For 6 single layers that contain sulfur, the work function and density of states near the Fermi level were calculated with PBE using GPAW, and the results are gathered in the following table. Before these calculations were carried out, the crystal structures had been relaxed with a different method, LDA.

```
crystal    work function (eV)  DOS within 0.2 eV of the Fermi level (states/eV per atom)
VPtSn2S8                 5.92                                                        0.3
ReMoS4                   4.48                                                        0.5
TaNbSe2S2                4.93                                                        0.5
ReWS4                    4.34                                                        0.5
TiSnSe2S2                5.77                                                        0.2
NbS2                     6.05                                                        0.8
```

In this table, the density of states near the Fermi level and the work function do not appear to be related in any clear way.